Values of lattice parameter c and minimum direct gap are given for 10 crystals of space group R-3 that contain oxygen. They were obtained from PBE calculations run in ABINIT.

```json
[
  {"crystal": "CaMgC2O6", "c (Å)": 16.197, "minimum direct gap (eV)": 5.49},
  {"crystal": "LiBiO3", "c (Å)": 14.794, "minimum direct gap (eV)": 1.27},
  {"crystal": "CaMgSi2O6", "c (Å)": 16.911, "minimum direct gap (eV)": 5.19},
  {"crystal": "Al2O3", "c (Å)": 13.572, "minimum direct gap (eV)": 5.72},
  {"crystal": "CaMgGe2O6", "c (Å)": 16.963, "minimum direct gap (eV)": 3.91},
  {"crystal": "La2MoO6", "c (Å)": 15.531, "minimum direct gap (eV)": 2.47},
  {"crystal": "Li6MoO6", "c (Å)": 13.630, "minimum direct gap (eV)": 2.56},
  {"crystal": "La2WO6", "c (Å)": 15.614, "minimum direct gap (eV)": 3.09},
  {"crystal": "SrSnB2O6", "c (Å)": 17.089, "minimum direct gap (eV)": 4.08},
  {"crystal": "Li6WO6", "c (Å)": 13.682, "minimum direct gap (eV)": 3.42}
]
```

No crystal in the table exceeds SrSnB2O6 in lattice parameter c (17.089 Å), and none falls below Al2O3 (13.572 Å). The lattice parameter c does not follow the minimum direct gap in any consistent way here.